### Maximum atomic spin moment and substitution energy for a set of point defects in crystals that contain lead

The following table gives the calculated maximum atomic spin moment and substitution energy for each of 9 point defects in crystals that contain lead. All values were obtained with r2SCAN in the unnamed code.

```
crystal     crystal structure                      defect  max. spin moment of an atom (μB)  substitution energy (eV)
Ti3PbO7                P2_1/m  In-doped, cell of 44 atoms                             0.145                     0.686
Pb6Te2Se3S               P3m1  In-doped, cell of 36 atoms                             0.221                     0.662
Ti3Pb2O8                 C2/m  Ga-doped, cell of 26 atoms                             0.354                     0.460
PbO2                     Pa-3  Al-doped, cell of 48 atoms                             0.491                    -3.397
Ca3PbF8                P4/mmm  Au-doped, cell of 48 atoms                             0.632                     5.782
CuPb2TeO6                I4/m   F-doped, cell of 50 atoms                             0.653                    -1.758
PbTiO3                   P4mm  Mn-doped, cell of 40 atoms                             2.457                     4.538
PbTe                rock salt   W-doped, cell of 32 atoms                             2.652                     4.144
PbSe                rock salt   V-doped, cell of 32 atoms                             2.732                     0.222
```

The highest substitution energy in the table belongs to Au-doped Ca3PbF8 (5.782 eV), the lowest to Al-doped PbO2 (-3.397 eV). No clear tendency links the maximum atomic spin moment with the substitution energy in this set of crystals. Grouping the table, we obtain a mean substitution energy of 0.106 eV for the 5 crystals that contain oxygen and of 2.703 eV for all others.